## Calculated degree of spin polarisation near the Fermi level and maximum atomic spin moment of crystals that contain rhodium

Calculated values of degree of spin polarisation near the Fermi level and maximum atomic spin moment are given below for 8 crystals that contain rhodium. All were obtained with r2SCAN using VASP. Prior to these calculations, all structures were relaxed using PBEsol.

| crystal | degree of spin polarisation (%) | max. spin moment of an atom (μB) |
|---|---|---|
| GdRh3B (Pm-3m) | 15 | 6.83 |
| CoRh (C2/m) | 42 | 2.09 |
| Co3Rh2 (Fmmm) | 52 | 2.06 |
| ZnNiAuRh (F-43m) | 75 | 0.77 |
| GdRh2 (cubic Laves) | 6 | 6.86 |
| CuRh (WC type) | 47 | 0.58 |
| MnRh2Sn (Heusler) | 57 | 3.99 |
| Co7Rh (Fmmm) | 69 | 1.94 |

Of all entries, the maximum atomic spin moment is largest for GdRh2 (6.86 μB) and smallest for CuRh (0.58 μB). Crystals with a larger maximum atomic spin moment tend to have a lower degree of spin polarisation near the Fermi level. This tendency is not followed by MnRh2Sn and CuRh. Although MnRh2Sn has the larger maximum atomic spin moment (3.99 μB against 0.58 μB), its degree of spin polarisation near the Fermi level is higher (57 % against 47 %).